# Calculated band gap and effective electron mass of crystals of space group R3c

Calculations with PBE in GPAW yield the band gap and effective electron mass of the 7 crystals of space group R3c in the table. Only the mean atomic mass is taken directly from the formula.

```
crystal,band gap (eV),mean atomic mass (u),electron mass (mₑ)
CrFeO3,0.57,31.2,5.60
TiRuO3,0.42,39.4,1.35
HfZnO3,3.42,58.4,0.39
ScBiO3,3.13,60.4,0.69
YAlSe3,1.50,70.6,0.38
Ag3SbSe3,0.62,97.5,0.41
Ag3BiSe3,0.61,109.9,0.39
```

The effective electron mass of CrFeO3, 5.60 mₑ, is the largest in the table, and that of YAlSe3, 0.38 mₑ, is the smallest. As a tendency, crystals whose effective electron mass is larger have a lower mean atomic mass. A counterexample is Ag3SbSe3, whose effective electron mass of 0.41 mₑ is larger than the 0.39 mₑ of HfZnO3, while its mean atomic mass, 97.5 u, is higher than the 58.4 u found for HfZnO3. The mean effective electron mass is 0.39 mₑ for the 3 crystals that contain selenium and 2.01 mₑ for all others.